## Overview of the calculated densities of states near the Fermi level of crystals that contain cobalt

For 10 crystals that contain cobalt, the densities of states near the Fermi level were calculated with LDA using CP2K, and the results are given in the table. The geometries used here had been obtained beforehand by relaxation with PBEsol. No calculation is required for the mean atomic mass, which is determined by the formula.

```
crystal    structure  mean atomic mass (u)  DOS within 0.2 eV of the Fermi level (states/eV per atom)
Co4GeSn        P-6m2                 71.18                                                       1.32
CoAg       NiAs type                 83.40                                                       1.18
Co3Ge2Se2       R-3m                 68.57                                                       0.68
Co8GeN         P-42m                 55.81                                                       1.08
Al4Co3            Cm                 40.68                                                       0.64
CoNiSi4         R-3m                 38.33                                                       0.18
La2Co3          Cmce                 90.92                                                       0.97
Co3Si2SeS        R3m                 49.14                                                       0.66
ZrCoNiSi2      I-4m2                 53.00                                                       0.74
TiCoSi         P-62m                 44.96                                                       0.74
```

Crystals with a higher density of states near the Fermi level tend to have a higher mean atomic mass as well. Counter to the trend, Co4GeSn shows a mean atomic mass of 71.18 u, which is lower than the 90.92 u found for La2Co3, even though Co4GeSn has the higher density of states near the Fermi level (1.32 states/eV per atom against 0.97 states/eV per atom).

Values of the density of states near the Fermi level range from 0.18 states/eV per atom for CoNiSi4 to 1.32 states/eV per atom for Co4GeSn. The 4 crystals that contain silicon have a mean density of states near the Fermi level of 0.58 states/eV per atom, compared with 0.98 states/eV per atom for the remaining crystals.